Each row is one of 8 point defects in crystals that contain antimony, and the columns give the maximum gap near the Fermi level, change in volume per atom and distance to the site's neighbours. The numbers are calculated, using rev-vdW-DF2 as implemented in VASP.

```
crystal      crystal structure                      defect  max. gap near the Fermi level (eV)  change in volume (%)  mean distance to neighbours (Å)
ScGe2SbTe5                P3m1                    12.5% Tl                                 0.4                 1.262                             3.15
Sb2Se3                    Pnma                    12.5% Si                                 0.2                -1.579                             2.62
Ge2Sb2Te5                P-3m1                       5% Cl                                 0.3                -0.872                             2.98
GeBi2Sb2Te7              P-3m1  As-doped, cell of 36 atoms                                 0.3                -1.507                             2.79
Sb4Se3S3                    Pm                    8.33% As                                 0.7                -0.353                             2.75
GeBiSbTe4                  R3m  Se-doped, cell of 28 atoms                                 0.4                -0.915                             2.90
Bi3SbTe6                   R3m                    5.56% As                                 0.2                -1.753                             2.86
Sc2GeSb2Se7              P-3m1                     4.76% I                                 0.6                 1.359                             3.21
```

The 3 crystals that contain selenium have a mean maximum gap near the Fermi level of 0.5 eV. For the rest, the mean is 0.3 eV. Roughly speaking, the crystals that have the larger maximum gap near the Fermi level are also the ones with the larger change in volume per atom, though there are exceptions. Sb4Se3S3 with 8.33% As and ScGe2SbTe5 with 12.5% Tl go against the trend. Sb4Se3S3 with 8.33% As has the larger maximum gap near the Fermi level of the two (0.7 eV versus 0.4 eV), but its change in volume per atom of -0.353 % is smaller than the 1.262 % we get for ScGe2SbTe5 with 12.5% Tl.